Calculated density of states near the Fermi level and Fermi velocity are tabulated for 11 crystals of space group R-3m. Calculations were done with PBEsol in CP2K. Structures were relaxed beforehand with PBE, not with the method used here. No calculation was needed for the mean atomic mass, which follows directly from the formula.

```
crystal  DOS within 0.2 eV of the Fermi level (states/eV per atom)  mean atomic mass (u)  mean Fermi velocity (×10⁵ m/s)
AlCuTe2                                                       0.48                  86.4                           5.922
TaWC2                                                         0.37                  97.2                           7.529
CrMoN2                                                        0.56                  44.0                           3.969
TaWGe2                                                        0.84                 127.5                           3.886
Mo2N                                                          0.57                  68.6                           4.096
TaWB2                                                         0.36                  96.6                           5.030
TaWSi2                                                        0.74                 105.2                           4.589
TiMoN2                                                        0.55                  43.0                           5.386
ZrMoN2                                                        0.55                  53.8                           4.821
Ni3Pd                                                         2.94                  70.6                           1.743
TaNbC2                                                        0.33                  74.5                           7.442
```

A higher density of states near the Fermi level mostly goes with a lower Fermi velocity here. The trend is not followed by AlCuTe2 and TaWB2. The density of states near the Fermi level of AlCuTe2 is higher (0.48 states/eV per atom, against 0.36 states/eV per atom for TaWB2), while the Fermi velocity of AlCuTe2, at 5.922 ×10⁵ m/s, is higher than the 5.030 ×10⁵ m/s of TaWB2. A further exception is found for TaWSi2 and CrMoN2: TaWSi2 has the higher density of states near the Fermi level (0.74 states/eV per atom against 0.56 states/eV per atom), yet its Fermi velocity is higher than that of CrMoN2 (4.589 ×10⁵ m/s against 3.969 ×10⁵ m/s). For the series TaWC2 7.529 ×10⁵ m/s, TaWSi2 4.589 ×10⁵ m/s, TaWGe2 3.886 ×10⁵ m/s, one element is replaced by the next heavier member of its group each time. The Fermi velocity falls at every step.